Computed minimum direct gaps across crystals of four elements

We report the minimum direct gaps of 11 crystals of four elements, calculated at the HSE06 level with the unnamed plane-wave code. All structures had been relaxed with LDA before these calculations. We list the mean atomic mass for reference. It follows from the formula.

```
crystal             minimum direct gap (eV)  mean atomic mass (u)
Sr2HfSnO6 (I4/m)                      6.340                    57
YInCdO4 (R3m)                         2.529                    54
AlGa4In3P8 (R3m)                      1.961                    56
LuSc2BiO6 (P4/mmm)                    2.477                    57
AlGa4In3As8 (R3m)                     1.015                    78
Al2InBAs4 (R3m)                       0.208                    60
InBiSO2 (I4mm)                        1.990                    78
ScAl2BiO6 (P4/mmm)                    4.091                    40
AlGa4In3Sb8 (R3m)                     0.560                   102
ZnIn2SiO6 (I4/m)                      2.389                    42
ZrSiGe2O8 (C2/m)                      4.373                    33
```

- At the two ends of the minimum direct gap range sit Sr2HfSnO6, with 6.340 eV, and Al2InBAs4, with 0.208 eV.
- Crystals with a larger minimum direct gap tend to have a lower mean atomic mass.
- The trend does not hold for Sr2HfSnO6 and ZnIn2SiO6. Although Sr2HfSnO6 has the larger minimum direct gap (6.340 eV versus 2.389 eV), its mean atomic mass of 57 u is higher than the 42 u of ZnIn2SiO6.
- The mean minimum direct gap comes to 1.522 eV across the 7 crystals that contain indium, and to 4.320 eV across the others.
- Down a single group of the periodic table, the minimum direct gap declines step by step: AlGa4In3P8 1.961 eV, AlGa4In3As8 1.015 eV, AlGa4In3Sb8 0.560 eV.